### C-axis Drude plasma energy and product of resistivity and mean free path: crystals that contain platinum

We calculated the c-axis Drude plasma energy and product of resistivity and mean free path of 7 crystals that contain platinum with LDA, using VASP. The table collects the results. The column with the mean atomic mass needs no calculation. The formula fixes it.

```
crystal           mean atomic mass (u)  c-axis Drude plasma energy (eV)  resistivity × mean free path (×10⁻¹⁶ Ω m²)
TiAl2Pt (P4/mmm)                 74.23                             4.00                                      20.568
AuPt (P4/mmm)                   196.03                             6.70                                       7.064
PtIr (R-3m)                     193.65                             9.08                                       4.154
ZnPt (P4/mmm)                   130.23                             8.99                                      10.281
CuPt (R-3m)                     129.31                             4.99                                       7.943
AgPt (P4/mmm)                   151.48                             5.40                                       8.014
AlCuPt (P3m1)                    95.20                             7.80                                       8.025
```

The product of resistivity and mean free path ranges from 4.154 ×10⁻¹⁶ Ω m² for PtIr up to 20.568 ×10⁻¹⁶ Ω m² for TiAl2Pt. Crystals with a larger product of resistivity and mean free path mostly have a lower mean atomic mass. Compare AuPt and PtIr. The product of resistivity and mean free path of AuPt is larger, 7.064 ×10⁻¹⁶ Ω m² against 4.154 ×10⁻¹⁶ Ω m², but its mean atomic mass is higher: 196.03 u against 193.65 u. Same product of resistivity and mean free path within a small margin, 8.014 ×10⁻¹⁶ Ω m² for AgPt and 8.025 ×10⁻¹⁶ Ω m² for AlCuPt, but a clear gap in mean atomic mass: 151.48 u and 95.20 u.